Values of density and volume per atom calculated for crystals of space group C2/m that contain tin

The 16 crystals of space group C2/m that contain tin in the table were treated with r2SCAN in the unnamed plane-wave code, and their density and volume per atom are given as calculated. The mean atomic mass requires no calculation, since the formula alone fixes it.

| crystal | density (g/cm³) | volume per atom (Å³) | mean atomic mass (u) |
|---|---|---|---|
| GeSn3O8 | 6.8 | 11.351 | 46 |
| Ni3Sn2Bi2 | 10.2 | 19.290 | 119 |
| CdSn2O3 | 6.2 | 17.732 | 66 |
| SiGeSn | 4.8 | 25.455 | 73 |
| HfSnO4 | 7.2 | 13.857 | 60 |
| ZnSnO2 | 6.7 | 13.352 | 54 |
| Ge4Sn | 5.4 | 25.139 | 82 |
| HgSn5Se6 | 6.6 | 26.601 | 106 |
| Ca2HfSnO6 | 6.2 | 12.694 | 47 |
| Si2Sn | 4.0 | 24.472 | 58 |
| CdSn5S6 | 5.1 | 24.221 | 75 |
| TiMo2SnTe8 | 6.5 | 29.353 | 115 |
| Sr2HfSnO6 | 7.0 | 13.468 | 57 |
| ZrSnO4 | 5.2 | 14.492 | 46 |
| SnSiO4 | 3.1 | 18.771 | 35 |
| SnCO4 | 4.1 | 13.164 | 32 |

Ordered by volume per atom, the crystals fall roughly into the same order of mean atomic mass. One departure from this trend concerns SiGeSn and Ni3Sn2Bi2. Although the volume per atom of SiGeSn is larger (25.455 Å³ versus 19.290 Å³), its mean atomic mass is lower (73 u versus 119 u). The volume per atom ranges from 11.351 Å³ for GeSn3O8 to 29.353 Å³ for TiMo2SnTe8. Of the crystals listed, 9 contain oxygen. Their volume per atom averages 14.320 Å³, that of the others 24.933 Å³.